Calculated longitudinal speed of sound, density, elastic constant C44 and formation energy for crystals that contain magnesium

Longitudinal speed of sound, density, elastic constant C44 and formation energy of 11 crystals that contain magnesium, from MACE-MPA-0+D3(BJ) calculations in MACE. These calculations do not show whether all of these crystals can be made. Some exist only on paper.

| crystal | longitudinal speed of sound (km/s) | density (g/cm³) | C44 (GPa) | formation energy (eV/atom) |
|---|---|---|---|---|
| MgZnCdTe3 (P3m1) | 3.5 | 5.020 | 11 | −0.499 |
| MgZnCdSe3 (P3m1) | 3.9 | 4.698 | 13 | −0.819 |
| MgHgS2 (P3m1) | 3.8 | 4.961 | 10 | −0.850 |
| Mg3Zn2Se5 (I4/mmm) | 5.1 | 5.138 | 41 | −0.980 |
| MgZnCdS3 (P3m1) | 4.9 | 3.698 | 15 | −0.996 |
| Mg3ZnSe4 (P3m1) | 4.5 | 3.727 | 15 | −1.102 |
| LiMg2AlSe4 (I-42m) | 4.6 | 3.405 | 28 | −1.180 |
| MgZnCdO3 (P3m1) | 5.4 | 5.153 | 21 | −1.818 |
| Mg3SeO6 (R-3) | 7.8 | 3.972 | 77 | −2.189 |
| MgGeO3 (R32) | 7.9 | 4.911 | 98 | −2.330 |
| MgTiO3 (R3c) | 8.4 | 3.861 | 72 | −3.159 |

Elastic constant C44 ranges from 10 GPa for MgHgS2 to 98 GPa for MgGeO3. On the whole, the higher the longitudinal speed of sound, the higher the elastic constant C44.

MgHgS2 and MgZnCdTe3 go against this. MgHgS2 has the higher longitudinal speed of sound (3.8 km/s against 3.5 km/s) but a lower elastic constant C44 (10 GPa against 11 GPa). Averaged over the 4 crystals that contain oxygen, elastic constant C44 is 67 GPa. The remaining crystals average 19 GPa.